Calculated static permittivity and Young's modulus (method PBE, code VASP) are tabulated for 8 crystals that contain silver.

```
crystal,structure,static relative permittivity,Young's modulus (GPa)
Ag4Br3Cl,Pm-3m,21.14,23
Ag2BrCl,P4/mmm,19.92,22
AgBr,rock salt,16.70,24
Li2AgF3,P6_3/mcm,15.48,34
NaAgCl2,P4/mmm,11.50,30
LiAgF2,P3m1,9.33,38
AgI,zinc blende,7.45,18
LiAgCl2,P3m1,5.89,16
```

Of all entries, the Young's modulus is highest for LiAgF2, at 38 GPa, and lowest for LiAgCl2, at 16 GPa. Sorting by static permittivity leaves the Young's modulus without a recognizable pattern.